Minimum direct gap, surface energy and electron affinity computed for films that contain selenium

Calculations with PBE in VASP were carried out for 10 films that contain selenium, and the resulting minimum direct gap, surface energy and electron affinity are tabulated below.

```json
[
  {"crystal": "RbLuSe2(11-20)", "crystal structure": "R-3m", "film": "8.3 Å", "minimum direct gap (eV)": 2.145, "surface energy (J/m²)": 0.442, "electron affinity (eV)": 2.30},
  {"crystal": "MgZn3SeS3(11-20)", "crystal structure": "R3m", "film": "3.9 Å", "minimum direct gap (eV)": 2.983, "surface energy (J/m²)": 0.309, "electron affinity (eV)": 3.24},
  {"crystal": "CdSe(110)", "crystal structure": "zinc blende", "film": "13.1 Å", "minimum direct gap (eV)": 1.124, "surface energy (J/m²)": 0.266, "electron affinity (eV)": 4.57},
  {"crystal": "GeSe2(100)", "crystal structure": "Fdd2", "film": "12.8 Å", "minimum direct gap (eV)": 1.168, "surface energy (J/m²)": 0.249, "electron affinity (eV)": 4.25},
  {"crystal": "NaBiSe2(001)", "crystal structure": "Fd-3m", "film": "9.1 Å", "minimum direct gap (eV)": 1.557, "surface energy (J/m²)": 0.234, "electron affinity (eV)": 3.56},
  {"crystal": "Pb3Te2Se(11-20)", "crystal structure": "P-3m1", "film": "9.1 Å", "minimum direct gap (eV)": 1.032, "surface energy (J/m²)": 0.229, "electron affinity (eV)": 3.80},
  {"crystal": "ZnCdHgSe3(11-20)", "crystal structure": "P3m1", "film": "6.4 Å", "minimum direct gap (eV)": 1.229, "surface energy (J/m²)": 0.219, "electron affinity (eV)": 4.35},
  {"crystal": "Pb2SeS(110)", "crystal structure": "P4mm", "film": "9.2 Å", "minimum direct gap (eV)": 0.917, "surface energy (J/m²)": 0.215, "electron affinity (eV)": 3.66},
  {"crystal": "Na3AsSe4(100)", "crystal structure": "P-42_1c", "film": "14.8 Å", "minimum direct gap (eV)": 0.798, "surface energy (J/m²)": 0.206, "electron affinity (eV)": 4.73},
  {"crystal": "CdHg4Se5(100)", "crystal structure": "I-4m2", "film": "6.6 Å", "minimum direct gap (eV)": 0.706, "surface energy (J/m²)": 0.184, "electron affinity (eV)": 4.64}
]
```

Where the surface energy is higher, the minimum direct gap is usually larger too. An exception is CdSe(110): its surface energy is higher than that of NaBiSe2(001) (0.266 J/m² against 0.234 J/m²), yet its minimum direct gap is smaller (1.124 eV against 1.557 eV). The surface energy ranges from 0.184 J/m² for CdHg4Se5(100) to 0.442 J/m² for RbLuSe2(11-20).